**A table of change in volume per atom and distance to the site's neighbours for point defects in crystals that contain germanium**

Using the unnamed code with PBEsol, I calculated the change in volume per atom and distance to the site's neighbours of 9 point defects in crystals that contain germanium, and these are the values.

```
crystal,crystal structure,defect,change in volume (%),mean distance to neighbours (Å)
Cu2GeS3,Imm2,"O-doped, cell of 30 atoms",-0.24,2.49
TaGe2,P6_222,"Ga-doped, cell of 27 atoms",-0.10,2.77
Ge2TeS,Cm,"P-doped, −2% biaxial strain in the (100) plane, cell of 36 atoms",0.24,2.50
Ge3Sn,P6_3mc,"In-doped, cell of 32 atoms",1.11,2.63
SiGe3,P-4m2,"As-doped, cell of 32 atoms",1.26,2.51
Si4GeC3,Pm,16.7% B,1.80,1.95
ThGe2,Cmmm,10% Ba,1.81,3.22
Si4GeSn2C5,Cm,"Sb-doped, cell of 36 atoms",2.78,2.16
CoNiSiGe,Pmn2_1,25% Ga,4.41,2.60
```

The change in volume per atom ranges from -0.24 % for O-doped Cu2GeS3 to 4.41 % for CoNiSiGe with 25% Ga. Knowing the distance to the site's neighbours of a crystal here says little about its change in volume per atom.

In-doped Ge3Sn and CoNiSiGe with 25% Ga are almost equal in distance to the site's neighbours, at 2.63 Å and 2.60 Å. Their changes in volume per atom, 1.11 % and 4.41 %, are clearly apart. The mean change in volume per atom is 2.56 % for the 4 crystals that contain silicon and 0.56 % for the remaining ones.